### Crystals of space group Pmm2 that contain tin: calculated formation energy, maximum zone-centre phonon frequency without LO shift and mean nearest-neighbour distance

Here we look at 13 crystals of space group Pmm2 that contain tin. Their formation energy, maximum zone-centre phonon frequency without LO shift and mean nearest-neighbour distance, as listed below, are results of calculations with PET-MAD-S 1.6, performed in UPET.

\begin{tabular}{lrrr}
\hline
crystal & formation energy (eV/atom) & max. phonon at Γ, no LO shift (cm⁻¹) & mean nearest-neighbour distance (Å) \\
\hline
Sn4Te2SeS & -0.329 & 183 & 2.94 \\
CuAg5Sn2 & 0.063 & 160 & 2.89 \\
GaAg6Sn & 0.024 & 158 & 2.89 \\
ZnAg6Sn & 0.014 & 162 & 2.87 \\
Au6SnSb & 0.053 & 126 & 2.86 \\
GeSnTeSe & -0.177 & 170 & 2.84 \\
CuAg2Sn & 0.092 & 174 & 2.84 \\
LaPt2GeSn & -0.978 & 208 & 2.72 \\
Si5Ge2Sn5 & 0.124 & 423 & 2.53 \\
Si2GeSn & 0.098 & 453 & 2.45 \\
Sn5C3 & 0.789 & 592 & 2.28 \\
VSnPbC & 0.576 & 668 & 2.24 \\
TaSiSnC & 0.521 & 827 & 2.14 \\
\hline
\end{tabular}

The table suggests an inverse connection between mean nearest-neighbour distance and formation energy. Crystals with a larger mean nearest-neighbour distance usually show a lower formation energy. Not every crystal fits this picture. For CuAg5Sn2 the mean nearest-neighbour distance is 2.89 Å, which is larger than the 2.72 Å of LaPt2GeSn, but for LaPt2GeSn the formation energy is -0.978 eV/atom, and that of CuAg5Sn2, 0.063 eV/atom, is higher.